For this part of the report, 9 crystals that contain iron were calculated with PBE in VASP, and their volume per atom and net spin moment per atom outside the frozen 4f shells are given in the table. The mean atomic mass was not calculated in the runs. It was worked out from the chemical formula.

\begin{tabular}{lrrrr}
\hline
crystal & structure & volume per atom (Å³) & mean atomic mass (u) & net moment per atom, without frozen 4f (μB) \\
\hline
Dy2Ga8Fe & P4/mmm & 18.3 & 85 & 0.00 \\
Dy2FeSi2 & C2/m & 18.9 & 87 & 0.00 \\
TbV4Fe8 & I4/mmm & 13.0 & 62 & 0.72 \\
Nd3Fe6Rh3Si5 & P-62m & 14.6 & 72 & 0.01 \\
LiEr4Fe & F-43m & 24.8 & 122 & 0.00 \\
Sm4Fe3B6 & R-3m & 14.3 & 64 & 0.19 \\
Sm2Al2Fe15 & R-3m & 13.5 & 63 & 1.47 \\
TmAl6Fe2Ge3 & P6/mmm & 16.9 & 55 & 0.00 \\
TmMn2Cr2Fe8 & Immm & 12.4 & 64 & 0.74 \\
\hline
\end{tabular}

I found that a larger volume per atom usually went together with a smaller net spin moment per atom outside the frozen 4f shells. This did not hold for Sm2Al2Fe15 and TbV4Fe8. The volume per atom of Sm2Al2Fe15 was larger, 13.5 Å³ against 13.0 Å³, yet its net spin moment per atom outside the frozen 4f shells was larger, 1.47 μB against 0.72 μB.